The table below lists work function and density of states near the Fermi level for 14 films that contain silicon. All values are calculated, using optB86b-vdW in VASP. I didn't relax the structures with the method used here. They had been relaxed with PBE beforehand.

```
crystal	crystal structure	film	work function (eV)	DOS within 0.2 eV of the Fermi level (states/eV per atom)
TiTaSiGe(010)	Cm	3.6 Å	4.17	1.06
TiTaSi2(11-20)	R-3m	5.4 Å	4.62	0.96
HfCo2Si2(100)	I4/mmm	3.7 Å	4.82	0.85
IrSi(100)	–	8 Å, Si at the surface	5.17	0.65
CuIr3Si2(100)	–	8 Å, Cu at the surface	5.09	0.64
VWSi4(100)	C2/m	15.7 Å	4.47	0.58
CoPtSiGe(100)	P2_1	9.6 Å	4.82	0.55
HfTiSi2Ge2(100)	C2	8.8 Å	4.31	0.51
CoNiSi2(001)	P2_1	17.9 Å	4.93	0.48
CoSi2(111)	fluorite	15.5 Å	5.24	0.47
NiSi(001)	P2_13	4.5 Å	4.89	0.42
PtIrSi2(001)	P2_1/m	12.2 Å	4.83	0.31
Si2GeC(11-20)	R3m	6.9 Å	4.59	0.29
Li2ZnSi3(11-20)	P3m1	8.1 Å	4.21	0.27
```

There is no clear trend between density of states near the Fermi level and work function in these crystals. The highest density of states near the Fermi level in the table belongs to TiTaSiGe(010) (1.06 states/eV per atom). The lowest belongs to Li2ZnSi3(11-20) (0.27 states/eV per atom).